# Calculated elastic constant C11, Poisson's ratio and elastic constant C13, crystals that contain silicon

Runs in SevenNet with SevenNet-l3i5 gave the elastic constant C11, Poisson's ratio and elastic constant C13 of the 16 crystals that contain silicon listed in the table. The mean atomic mass was added from the formula and did not come from the calculations.

| crystal | structure | mean atomic mass (u) | C11 (GPa) | Poisson's ratio | C13 (GPa) |
|---|---|---|---|---|---|
| CoIrSi | P6_3/mmc | 93.1 | 349.00 | 0.384 | 214.63 |
| Hf2SiGeO8 | I-4 | 48.8 | 385.81 | 0.324 | 147.48 |
| FeRhSi | P-62m | 62.3 | 252.70 | 0.372 | 143.81 |
| FeCo6RuSi8 | R3 | 45.9 | 302.09 | 0.339 | 142.89 |
| Hf5SiN8 | R-3m | 73.8 | 324.32 | 0.353 | 142.53 |
| LuNbSiGeO8 | I-4m2 | 41.4 | 356.95 | 0.316 | 137.38 |
| Ti3Co3SiGe2 | P-6 | 54.9 | 211.92 | 0.338 | 133.43 |
| ZrHfSiC | R3m | 77.5 | 273.39 | 0.284 | 113.27 |
| Sr2SiO4 | I4/mmm | 38.2 | 190.97 | 0.268 | 95.30 |
| Si3GeSn2C4 | R3m | 44.2 | 226.01 | 0.295 | 92.09 |
| SrZrNi4Si4 | P4mm | 52.6 | 167.81 | 0.333 | 88.19 |
| MgZnSi2O6 | R3 | 24.2 | 398.21 | 0.288 | 74.03 |
| Rh3Si2Se2 | R-3m | 74.7 | 161.24 | 0.308 | 68.87 |
| Mg3ZnSi4N8 | R-3m | 22.7 | 465.41 | 0.269 | 65.22 |
| SiSnC2 | P6_3mc | 42.7 | 278.62 | 0.254 | 65.05 |
| LiAlSi | P4/nmm | 20.7 | 71.86 | 0.305 | 21.20 |

Crystals with a higher Poisson's ratio mostly had a higher elastic constant C13 as well. One case ran the other way: LiAlSi, with the higher Poisson's ratio (0.305 against 0.268 for Sr2SiO4), had an elastic constant C13 of 21.20 GPa, lower than the 95.30 GPa of Sr2SiO4. Averaged over the 3 crystals that contain cobalt, the Poisson's ratio was 0.354, against 0.305 for the rest.